### Calculated density of states near the Fermi level, density and volume per atom of crystals of space group I4/mcm

Below are 9 crystals of space group I4/mcm. Their density of states near the Fermi level, density and volume per atom were calculated with LDA. The program was GPAW. Note the difference between the columns. The mean atomic mass follows from the formula, not from the calculations.

```
crystal  mean atomic mass (u)  DOS within 0.2 eV of the Fermi level (states/eV per atom)  density (g/cm³)  volume per atom (Å³)
MnSi2                   37.04                                                      0.592              5.1                  12.0
Co2B                    42.89                                                      1.086              8.7                   8.2
Mo2B                    67.57                                                      0.686              9.6                  11.7
Cd2Au                  140.60                                                      0.340             11.9                  19.5
Hf2Ga                  142.23                                                      0.899             12.7                  18.7
Hf2Ge                  143.20                                                      0.402             13.0                  18.3
Hf2Ni                  138.56                                                      0.960             13.8                  16.7
W2B                    126.16                                                      0.572             17.6                  11.9
Re2B                   127.74                                                      0.420             19.0                  11.2
```

Crystals with a higher mean atomic mass mostly have a larger volume per atom as well. An exception is Re2B. Its mean atomic mass of 127.74 u is higher than the 37.04 u of MnSi2. Its volume per atom of 11.2 Å³ is smaller than the 12.0 Å³ of MnSi2. 4 crystals in the table contain boron. Their mean volume per atom is 10.8 Å³. The mean for the others is 17.0 Å³. The largest volume per atom in the table belongs to Cd2Au, at 19.5 Å³. The smallest belongs to Co2B, at 8.2 Å³.